The table below lists the bulk modulus, formation energy and Young's modulus of 10 crystals of three elements, all calculated with PBE in the unnamed code.

```
crystal   structure  bulk modulus (GPa)  formation energy (eV/atom)  Young's modulus (GPa)
TiZnO3         C2/m               128.5                     -2.3327                    183
Hf3Ge3N8       R-3m               194.8                     -0.6018                    281
ZnCdO2       P4/mmm               140.6                     -1.0390                    132
GeSnO4       P2_1/c               181.2                     -1.5678                    252
SnCO4          P2_1                60.8                     -1.1851                     89
WMoO6        P2_1/m               106.0                     -2.0432                    176
ZrSnS4         Imma                36.0                     -0.9049                     55
SrAg2Hg        Cmcm                44.3                     -0.2982                     37
B3PN2        Cmc2_1               264.0                     -0.5183                    572
Si2Ge3Pb         Cm                55.0                      0.1715                     90
```

The Young's modulus spans from 37 GPa for SrAg2Hg to 572 GPa for B3PN2. On the whole, the bulk modulus goes up with the Young's modulus: where the Young's modulus is higher, the bulk modulus tends to be higher too. Not every pair fits. TiZnO3 has a Young's modulus of 183 GPa and ZnCdO2 one of 132 GPa, so the Young's modulus of TiZnO3 is higher, but the bulk modulus of TiZnO3 is lower: 128.5 GPa, compared with 140.6 GPa for ZnCdO2.